**Calculated distance to the site's neighbours, substitution energy and change in volume per atom for point defects in crystals that contain nickel**

The table below lists the distance to the site's neighbours, substitution energy and change in volume per atom of 8 point defects in crystals that contain nickel, all calculated with BEEF-vdW in VASP.

```
crystal	crystal structure	defect	mean distance to neighbours (Å)	substitution energy (eV)	change in volume (%)
Co5NiS8	F-43m	Au-doped, cell of 56 atoms	2.39	1.279	1.55
HfNi2Si2	I4/mmm	In-doped, cell of 25 atoms	2.49	2.661	3.54
NiSi2	fluorite	Cu-doped, cell of 48 atoms	2.49	-0.654	-0.05
Ni2Ge	P6_3/mmc	Ga-doped, cell of 36 atoms	2.57	-0.319	0.00
NbAl5Ni2	I4/mmm	Co-doped, cell of 32 atoms	2.58	0.067	-0.26
AlNi7	Fm-3m	Cd-doped, cell of 32 atoms	2.60	2.362	2.02
AlNi	CsCl type	Mg-doped, cell of 32 atoms	2.65	2.047	2.45
InNi3Sn2	P6/mmm	Pb-doped, cell of 36 atoms	2.72	0.735	0.61
```

No crystal in the table exceeds In-doped HfNi2Si2 in change in volume per atom, which reaches 3.54 % there, and none falls below Co-doped NbAl5Ni2, at -0.26 %. If we compare the change in volume per atom with the substitution energy, we find that the two rise together for the most part. Cu-doped NiSi2 does not fit this tendency: its change in volume per atom is larger than that of Co-doped NbAl5Ni2 (-0.05 % against -0.26 %), yet its substitution energy is lower (-0.654 eV against 0.067 eV).